The table covers 12 crystals of space group P6_3mc. Their maximum zone-centre phonon frequency without LO shift, minimum optical phonon frequency, density and volume per atom were not measured but calculated, using PET-MAD-S 1.6 as implemented in UPET.

| crystal | max. phonon at Γ, no LO shift (cm⁻¹) | min. optical phonon at Γ (cm⁻¹) | density (g/cm³) | volume per atom (Å³) |
|---|---|---|---|---|
| LuPdGe | 201 | 86.2 | 10.551 | 18.57 |
| NbTlSn2 | 199 | -40.2 | 9.366 | 23.70 |
| Hg2SeS | 246 | 18.6 | 7.609 | 27.94 |
| NbTlSi2 | 418 | -49.9 | 7.363 | 19.93 |
| Zn2SeS | 322 | 44.8 | 4.746 | 21.15 |
| MgCdSe2 | 323 | 31.9 | 4.440 | 27.55 |
| ZnS | 334 | 55.4 | 4.130 | 19.59 |
| VSiC2 | 798 | 125.2 | 3.911 | 10.94 |
| LiAlPF | 722 | -152.3 | 2.604 | 13.37 |
| LiAlPBr | 585 | -63.8 | 2.429 | 24.74 |
| MgS | 402 | 63.9 | 2.061 | 22.70 |
| NaMgP | 366 | 67.3 | 1.737 | 24.94 |

The volume per atom and the minimum optical phonon frequency showed no clear relation in this table. Averaged over the 3 crystals that contain phosphorus, the minimum optical phonon frequency was -49.6 cm⁻¹. For the remaining crystals the mean was 37.3 cm⁻¹. LiAlPBr and NaMgP showed that a similar volume per atom (24.74 Å³ against 24.94 Å³) need not mean a similar minimum optical phonon frequency: they had -63.8 cm⁻¹ and 67.3 cm⁻¹. A negative frequency in the phonon table stood for an imaginary one, which meant that the structure was not stable in this form.